Crystals of space group I-42m that contain germanium: mean nearest-neighbour distance, minimum direct gap and density

We calculated the mean nearest-neighbour distance, minimum direct gap and density of 11 crystals of space group I-42m that contain germanium with PBEsol, using Quantum ESPRESSO. The results are given in the table.

| crystal | mean nearest-neighbour distance (Å) | minimum direct gap (eV) | density (g/cm³) |
|---|---|---|---|
| ZrHf2GeO8 | 1.939 | 4.360 | 8.37 |
| ZnTl2GeSe4 | 2.603 | 0.215 | 7.15 |
| Ba6SiGeO10 | 2.138 | 3.235 | 5.98 |
| ZrTi2GeO8 | 1.867 | 2.733 | 5.35 |
| ZrSi2GeO8 | 1.766 | 3.450 | 5.01 |
| Li2CdGeTe4 | 2.652 | 0.750 | 4.87 |
| ZnCu2GeS4 | 2.263 | 0.420 | 4.51 |
| Li2MgGeSe4 | 2.431 | 1.686 | 3.74 |
| CaLi2GeO4 | 1.892 | 4.388 | 3.68 |
| Na2SrGeS4 | 2.442 | 2.453 | 2.94 |
| Si7Ge | 2.356 | 0.550 | 2.75 |

Where the minimum direct gap is larger, the mean nearest-neighbour distance is usually smaller. An exception is Na2SrGeS4. Its minimum direct gap is larger than that of ZnCu2GeS4 (2.453 eV against 0.420 eV), but its mean nearest-neighbour distance is larger: 2.442 Å against 2.263 Å. The mean nearest-neighbour distance is largest for Li2CdGeTe4 and smallest for ZrSi2GeO8.